Here we look at 14 crystals of space group Pm. For each one, the table gives the estimated Vickers hardness, lattice parameter b, Poisson's ratio and lattice parameter a as calculated with SevenNet-l3i5 using SevenNet 0.13.0.

```
crystal        estimated Vickers hardness (GPa)   b (Å)  Poisson's ratio  a (Å)
GaInAsN                                     3.4  3.6921            0.350  6.144
Al5GaSb3As3                                 3.5  4.2373            0.322  7.384
Al3In5Sb5P3                                 3.0  4.3798            0.315  7.618
Al2GaIn5Sb5P3                               3.0  4.3901            0.311  7.618
Al4PN3                                     10.3  3.2566            0.306  5.348
Si3Ge11Sn2                                  4.0  4.0892            0.302  7.136
Al3GaPN3                                    9.8  3.2810            0.300  5.417
Al2Ga2PN3                                   8.8  3.3049            0.298  5.430
Ga4In2Sb4AsP                                3.0  4.3457            0.293  7.559
Ga4Sb2AsP                                   3.9  4.1540            0.283  5.908
Si5Sn3                                      4.2  4.1526            0.282  7.276
Ga4In2SbAs4P                                4.1  4.1969            0.280  7.273
Al2Ga3InN6                                 12.8  3.2362            0.279  5.613
Al2Ga3InP6                                  5.9  3.9344            0.271  5.582
```

Splitting the table into two groups helps. Those that contain nitrogen, 5 crystals in all, average 9.0 GPa in estimated Vickers hardness, compared with 3.8 GPa for the rest. One trend stands out: when the lattice parameter b is larger, the estimated Vickers hardness is in most cases lower. Exceptions do occur, such as Ga4In2SbAs4P compared with GaInAsN. With 4.1969 Å against 3.6921 Å, Ga4In2SbAs4P has the larger lattice parameter b, but its estimated Vickers hardness (4.1 GPa) is higher than that of GaInAsN (3.4 GPa).